**Crystals of the Cu3Au type, Drude plasma energy, bulk modulus and elastic constant C44**

Here are Drude plasma energy, bulk modulus and elastic constant C44 for 9 crystals of the Cu3Au type. All values come from PBEsol calculations run in VASP.

| crystal | Drude plasma energy (eV) | bulk modulus (GPa) | C44 (GPa) |
|---|---|---|---|
| PdIr3 | 8.384 | 339.0 | 189.90 |
| ZrIr3 | 6.228 | 300.5 | 220.57 |
| Co3Pd | 6.675 | 219.6 | 149.44 |
| Fe3Si | 3.596 | 207.5 | 124.91 |
| CoPd3 | 6.398 | 204.6 | 113.49 |
| LuPd3 | 4.864 | 157.5 | 89.42 |
| Al3Co | 5.491 | 134.9 | 70.38 |
| ScAl3 | 5.752 | 91.6 | 75.54 |
| YPb3 | 6.879 | 56.6 | 22.85 |

The bulk modulus of PdIr3 is highest in the table at 339.0 GPa, while that of YPb3 is lowest at 56.6 GPa. Bulk modulus and elastic constant C44 tend to go up together here: where the bulk modulus is higher, the elastic constant C44 is mostly higher as well. PdIr3 and ZrIr3 don't fit this. The bulk modulus of PdIr3 is higher (339.0 GPa vs. 300.5 GPa), but its elastic constant C44 of 189.90 GPa is lower than the 220.57 GPa of ZrIr3.